This table gives the densities of 10 crystals of space group I4/mmm. The values are results of calculations with CHGNet 0.3.0 in the chgnet package. The mean atomic mass in the table was not computed. It is fixed by the chemical formula.

| crystal | mean atomic mass (u) | density (g/cm³) |
|---|---|---|
| WGe2 | 110 | 11.76 |
| Co2NiMo2 | 74 | 9.59 |
| MnGaNi2 | 61 | 8.25 |
| Ba2HfO4 | 74 | 7.15 |
| In | 115 | 6.87 |
| Ba2ZrO4 | 61 | 5.80 |
| Ba2TiO4 | 55 | 5.78 |
| Sr2SnO4 | 51 | 5.53 |
| ScNi2Si2 | 44 | 5.23 |
| KFe2As2 | 60 | 4.91 |

Of all entries, WGe2 has the highest density (11.76 g/cm³). At the other end stands KFe2As2, with 4.91 g/cm³. On the whole, the mean atomic mass is higher where the density is higher. This is a tendency, not a law. Co2NiMo2 is an exception. Its density is higher than that of In (9.59 g/cm³ against 6.87 g/cm³). Yet its mean atomic mass, 74 u, is lower than that of In, 115 u. In has the heavier atoms, yet it is the less dense of the two. The reason is the room its atoms occupy. Its volume per atom is 27.748 Å³, against 12.764 Å³ for Co2NiMo2. Density is mean atomic mass over volume per atom, so the larger volume decides the matter. Sr2SnO4 and KFe2As2 also run against the tendency. With 5.53 g/cm³, the density of Sr2SnO4 is higher than the 4.91 g/cm³ of KFe2As2. The mean atomic mass of Sr2SnO4, at 51 u, is lower than that of KFe2As2, at 60 u. Density depends on two quantities: mean atomic mass and volume per atom. KFe2As2 has the heavier atoms. However, they take up more room (20.315 Å³ against 15.358 Å³). This is why KFe2As2 is less dense than Sr2SnO4. Going down the group in the series Ba2TiO4 5.78 g/cm³, Ba2ZrO4 5.80 g/cm³, Ba2HfO4 7.15 g/cm³, the density rises steadily.